The table below holds mean nearest-neighbour distance, density and band gap for 8 crystals that contain silicon. All values were calculated with GAM using VASP.

```
crystal                mean nearest-neighbour distance (Å)  density (g/cm³)  band gap (eV)
PtSi2 (fluorite)                                     2.477              8.9           0.00
SiSn3 (I-42d)                                        2.812              6.3           0.00
PdSi2 (fluorite)                                     2.471              5.8           0.00
TiPtSi (half-Heusler)                                2.538              8.9           0.55
NiSi2 (fluorite)                                     2.306              5.1           0.00
TaVSi2As2 (P4mm)                                     2.508              8.4           0.00
PtSi2 (Pnnm)                                         2.357              9.0           0.00
HfSiO4 (I4_1/amd)                                    1.710              6.9           5.25
```

In this set, mean nearest-neighbour distance does not follow density in any clear way. Replacing one element down its group raises the density each time: NiSi2 5.1 g/cm³, PdSi2 5.8 g/cm³, PtSi2 (fluorite) 8.9 g/cm³. The highest density belongs to PtSi2 (Pnnm) (9.0 g/cm³) and the lowest to NiSi2 (5.1 g/cm³).